In this section we compare 20 crystals that contain carbon. With PBEsol in VASP, we calculate their formation energy, density and mean nearest-neighbour distance, which the table lists.

| crystal | structure | formation energy (eV/atom) | density (g/cm³) | mean nearest-neighbour distance (Å) |
|---|---|---|---|---|
| Co5C8 | F-43m | 1.165 | 4.7 | 1.78 |
| W4CS | I-4m2 | 0.438 | 15.7 | 2.19 |
| HfSiSnC | Pmm2 | 0.375 | 7.8 | 2.16 |
| Si3Ge2SnC2 | Cm | 0.287 | 4.9 | 2.07 |
| ZnGeSeC | I2_12_12_1 | 0.215 | 5.7 | 2.10 |
| Na4PdPtC4 | P-3m1 | 0.050 | 4.1 | 1.96 |
| Co3NiC2 | Pm | 0.018 | 8.1 | 1.87 |
| HfV2SiC4 | P3m1 | 0.003 | 6.3 | 1.94 |
| BeB12C2 | R-3m | -0.036 | 2.4 | 1.63 |
| Rh2W2C | R-3m | -0.066 | 15.1 | 2.34 |
| Mg2Co3Pt3C2 | P-4m2 | -0.079 | 11.1 | 2.12 |
| ZrAlW2C4 | C2/m | -0.173 | 10.5 | 2.16 |
| VC | P6_3/mmc | -0.236 | 5.8 | 2.09 |
| Hf3Nb3Al6C10 | P-3m1 | -0.484 | 7.3 | 2.10 |
| CrMo3CN3 | Pm | -0.516 | 8.6 | 2.10 |
| HfTa2C3 | P2/m | -0.818 | 14.1 | 2.23 |
| Ta4WMoC2N4 | Cm | -0.959 | 14.2 | 2.20 |
| TiNbCN | P-6m2 | -1.016 | 5.8 | 2.07 |
| Ti3V2CN4 | R3m | -1.492 | 5.8 | 2.07 |
| SiCO4 | P-3m1 | -1.494 | 2.1 | 1.46 |

As a rule, the table shows a higher density for crystals whose mean nearest-neighbour distance is larger. The trend breaks for ZnGeSeC and Co3NiC2. Although the mean nearest-neighbour distance of ZnGeSeC is larger (2.10 Å, compared with 1.87 Å for Co3NiC2), the density of ZnGeSeC is lower (5.7 g/cm³, compared with 8.1 g/cm³).

Of all the crystals here, W4CS shows the highest density, at 15.7 g/cm³, while SiCO4 shows the lowest density, at 2.1 g/cm³. W4CS and HfSiSnC have nearly the same mean nearest-neighbour distance (2.19 Å and 2.16 Å), but their densities differ clearly (15.7 g/cm³ and 7.8 g/cm³). Taking the 4 crystals that contain tungsten as one group, we obtain a mean density of 13.9 g/cm³. The other crystals give 6.5 g/cm³.